Table of maximum gap near the Fermi level and maximum atomic spin moment for aluminium vacancies

For each of 10 aluminium vacancies, the file records the maximum gap near the Fermi level and maximum atomic spin moment as calculated with PBE using SIESTA. All structures were relaxed with PBEsol in an earlier step, and were not relaxed again for these calculations.

| crystal | crystal structure | defect | max. gap near the Fermi level (eV) | max. spin moment of an atom (μB) |
|---|---|---|---|---|
| Al5InN6 | P2/m | Al vacancy (site 2 of 3), cell of 23 atoms | 2.9 | 0.2 |
| LiAlO2 | R-3m | Al vacancy, cell of 63 atoms | 6.1 | 0.4 |
| Li2AlGaO4 | C2/m | Al vacancy, cell of 31 atoms | 4.5 | 0.4 |
| ScAl3O6 | R3 | Al vacancy (site 3 of 3), cell of 39 atoms | 4.6 | 0.4 |
| Sc2AlGaO6 | R3 | Al vacancy, cell of 39 atoms | 4.1 | 0.4 |
| BaLaAlO4 | I4mm | Al vacancy, cell of 34 atoms | 2.9 | 0.5 |
| Na3AlP2 | Ibam | Al vacancy, cell of 23 atoms | 1.0 | 0.5 |
| GaAlN2 | Pmc2_1 | Al vacancy, cell of 31 atoms | 2.4 | 0.6 |
| GaAl3N4 | P-43m | Al vacancy, cell of 31 atoms | 2.5 | 0.6 |
| Al2GaInO6 | Cm | Al vacancy (6-fold site), cell of 29 atoms | 2.5 | 0.7 |

As a rule, though not without exception, a larger maximum atomic spin moment is accompanied by a smaller maximum gap near the Fermi level in this set. The Al vacancy in LiAlO2 and the Al vacancy in Al5InN6 go against this tendency. The maximum atomic spin moment of the Al vacancy in LiAlO2 is larger (0.4 μB compared with 0.2 μB), but its maximum gap near the Fermi level, at 6.1 eV, is larger than the 2.9 eV of the Al vacancy in Al5InN6. The Al vacancy in Al2GaInO6 is a further exception: its maximum atomic spin moment of 0.7 μB is larger than the 0.5 μB of the Al vacancy in Na3AlP2, yet its maximum gap near the Fermi level of 2.5 eV is larger than that of the Al vacancy in Na3AlP2 (1.0 eV). The largest maximum gap near the Fermi level in the table belongs to the Al vacancy in LiAlO2 (6.1 eV), and the smallest to the Al vacancy in Na3AlP2 (1.0 eV).